Net spin moments per atom across crystals that contain bromine

Values for net spin moments per atom of 10 crystals that contain bromine come from PBE+U calculations run in VASP. The mean atomic mass needs no calculation, just the formula.

| crystal | net moment per atom (μB) | mean atomic mass (u) |
|---|---|---|
| SrGdBrO2 (Cmcm) | 0.000 | 71.35 |
| RbK3EuBr6 (R-3c) | 0.636 | 75.83 |
| Gd3BrO4 (Cmcm) | 0.000 | 76.96 |
| La3GdBr4O4 (P4mm) | 0.583 | 79.80 |
| Gd2Br3N (P-1) | 0.000 | 94.70 |
| RbEuBr3 (Cmcm) | 1.400 | 95.43 |
| SrEu4Br10 (R-3m) | 1.867 | 99.63 |
| Eu4Br6O (P6_3mc) | 2.545 | 100.30 |
| Ba2EuBr6 (P4_2/mnm) | 0.778 | 100.67 |
| Cs3Gd2Br9 (R-3c) | 1.000 | 102.31 |

Crystals with a higher mean atomic mass mostly have a larger net spin moment per atom too. Gd2Br3N breaks the pattern relative to RbK3EuBr6, with a higher mean atomic mass (94.70 u vs 75.83 u) but a smaller net spin moment per atom (0.000 μB vs 0.636 μB).